The table below lists the calculated band gaps of 14 crystals that contain sodium, obtained with PW91 in FLEUR. The crystal structures had been relaxed beforehand with PBEsol. The mean atomic mass in the table requires no calculation, since it follows from the formula.

```
crystal,mean atomic mass (u),band gap (eV)
Na2Br3 (R-3c),57.1,0.00
NaCdSi (P4/nmm),54.5,0.00
NaSr2OsS6 (Fm-3m),58.1,0.00
NaAlGa (P4/nmm),39.9,0.00
Na3In3P2 (Pmmm),59.4,0.00
NaCdO2 (R-3m),41.8,0.00
NaIn3Ag2S6 (C2/m),64.6,0.36
Na2O (Pn-3m),20.7,0.71
NaSbTe2 (R-3m),100.0,0.72
Na2In3AgS6 (C2/m),57.6,0.87
NaAg3Cl4 (Pm-3m),61.1,1.06
KNaTe (half-Heusler),63.2,2.14
Na2S (antifluorite),26.0,2.56
NaSbF6 (Fm-3m),32.3,5.09
```

Within this table, the mean atomic mass and the band gap show no clear relation to each other.

It is common for PW91 to underestimate band gaps compared with measurement.